**A table of crystals with the half-Heusler structure with their electronic permittivity and linear thermal expansion coefficient at 300 K**

The values in the table were not taken from experiment but calculated with PBEsol in VASP: they gave the electronic permittivity and linear thermal expansion coefficient at 300 K of 14 crystals with the half-Heusler structure.

| crystal | electronic relative permittivity | linear thermal expansion at 300 K (×10⁻⁶/K) |
|---|---|---|
| RbKTe | 3.531 | 28 |
| LiMgN | 5.014 | 13 |
| HfPtSi | 15.285 | 6 |
| ZrPtSi | 16.149 | 6 |
| HfPtGe | 16.835 | 7 |
| ZrCoP | 17.465 | 7 |
| TiPtSi | 17.943 | 6 |
| ZrCoAs | 18.009 | 8 |
| ZrCoSb | 18.215 | 8 |
| TiPtGe | 19.148 | 7 |
| TiPtSn | 19.935 | 7 |
| ZrCoBi | 20.108 | 8 |
| TaFeSb | 20.993 | 6 |
| TiNiGe | 21.688 | 8 |

In this set, the electronic permittivity ranged from 3.531 for RbKTe to 21.688 for TiNiGe. Comparing the columns for linear thermal expansion coefficient at 300 K and electronic permittivity revealed no clear tendency in either direction. The series TiPtSi 17.943, ZrPtSi 16.149, HfPtSi 15.285 replaced a single element by the next one down its group, and each replacement lowered the electronic permittivity.